## Data on density of states near the Fermi level and defect formation energy for point defects in crystals that contain carbon

The table below holds the density of states near the Fermi level and defect formation energy of 8 point defects in crystals that contain carbon, obtained from PBEsol calculations performed in the unnamed code.

```
crystal   crystal structure                                                                      defect  DOS within 0.4 eV of the Fermi level (states/eV per atom)  defect formation energy (eV)
Si4Ge3C               P-42m  Ge-on-Si antisite, −3% biaxial strain in the (001) plane, cell of 32 atoms                                                      0.133                         0.275
Ti2CN                  C2/m                          Ti vacancy (next to 4 C and 2 N), cell of 31 atoms                                                      0.238                         6.599
Ti4TaC4                I4/m                                                Ta vacancy, cell of 35 atoms                                                      0.371                         5.031
Ti3W3C5                  Cm                                   C vacancy (site 2 of 3), cell of 32 atoms                                                      0.371                         1.055
Ti3NbCN3                R3m                                                 C vacancy, cell of 31 atoms                                                      0.414                         0.955
Hf8C5                  R-3m                                  Hf vacancy (4-fold site), cell of 25 atoms                                                      0.505                         5.157
NbVC2                 P-6m2                                                 V vacancy, cell of 35 atoms                                                      0.636                         4.614
TiVRuC                P-3m1                                   C vacancy (next to 6 V), cell of 31 atoms                                                      0.763                         2.051
```

The highest defect formation energy belongs to the Ti vacancy in Ti2CN (6.599 eV), the lowest to the Ge-on-Si antisite in Si4Ge3C (0.275 eV). The data give no clear link between the defect formation energy and the density of states near the Fermi level.